Results for crystals of space group R3m that contain tellurium: density, Fermi velocity and density of states near the Fermi level

In this table you will find 7 crystals of space group R3m that contain tellurium. I computed their density, Fermi velocity and density of states near the Fermi level with PBEsol, running VASP.

| crystal | density (g/cm³) | mean Fermi velocity (×10⁵ m/s) | DOS within 0.2 eV of the Fermi level (states/eV per atom) |
|---|---|---|---|
| AuBiTeSe | 10.0 | 7.713 | 0.32 |
| AgTe3 | 7.6 | 6.452 | 0.58 |
| CuBiTe2 | 7.0 | 4.196 | 0.39 |
| CdNiTeSe | 6.5 | 3.760 | 1.00 |
| YSbTeSe | 6.1 | 4.382 | 0.49 |
| ZnCuTeS | 5.6 | 4.467 | 0.55 |
| CrCdTe2 | 5.5 | 3.578 | 0.50 |

As a rough rule, the higher the Fermi velocity, the higher the density, with some exceptions. Not every pair fits. For ZnCuTeS and CuBiTe2 the Fermi velocity is 4.467 ×10⁵ m/s and 4.196 ×10⁵ m/s, the density 5.6 g/cm³ and 7.0 g/cm³, so ZnCuTeS has the lower density in spite of its higher Fermi velocity. At one end of the range in density stands AuBiTeSe with 10.0 g/cm³, at the other CrCdTe2 with 5.5 g/cm³.